### Calculated effective electron mass and density of crystals that contain calcium

This table collects calculated effective electron mass and density for 18 crystals that contain calcium, obtained with r2SCAN+D3(BJ)-ATM in the unnamed plane-wave code.

| crystal | structure | electron mass (mₑ) | density (g/cm³) |
|---|---|---|---|
| CaCl2 | R-3m | 0.9 | 2.2 |
| Ca2PH3O6 | P-62m | 0.6 | 2.8 |
| Ca2AsH3O6 | P-62m | 0.6 | 3.3 |
| CaMg2ZnCd2S6 | Cm | 0.2 | 3.3 |
| SrCa2As2 | P-3m1 | 0.7 | 3.5 |
| CaCdSn2P4 | I-4 | 0.1 | 4.0 |
| CaMg2ZnCd2Se6 | Cm | 0.2 | 4.3 |
| CaGaAsO | P6_3mc | 0.3 | 4.5 |
| SrCaTi2O6 | Amm2 | 0.7 | 4.5 |
| SrCaTi2O6 | Cmmm | 0.6 | 4.6 |
| CaMg2ZnCd2O6 | Cm | 0.3 | 4.7 |
| Ca2Ge3O8 | C2/m | 0.4 | 4.7 |
| SrCaZr2O6 | Cmmm | 0.6 | 5.0 |
| BaCaTi2O6 | P4/mmm | 0.6 | 5.1 |
| Ca2ScTaO6 | Fm-3m | 0.6 | 5.2 |
| BaCaScTaO6 | F-43m | 0.6 | 6.2 |
| BaCaHfSnO6 | I-4 | 0.4 | 7.0 |
| SrCaHf2O6 | Cmmm | 0.5 | 7.3 |

Within this table, the density cannot be read from the effective electron mass. In the series SrCaTi2O6 (Cmmm) 4.6 g/cm³, SrCaZr2O6 5.0 g/cm³, SrCaHf2O6 7.3 g/cm³, the density rises at each step down the group. The mean density is 6.1 g/cm³ for the 3 crystals that contain barium and 4.3 g/cm³ for the others. SrCaHf2O6 has the highest density in the set, 7.3 g/cm³, while CaCl2 has the lowest density, 2.2 g/cm³.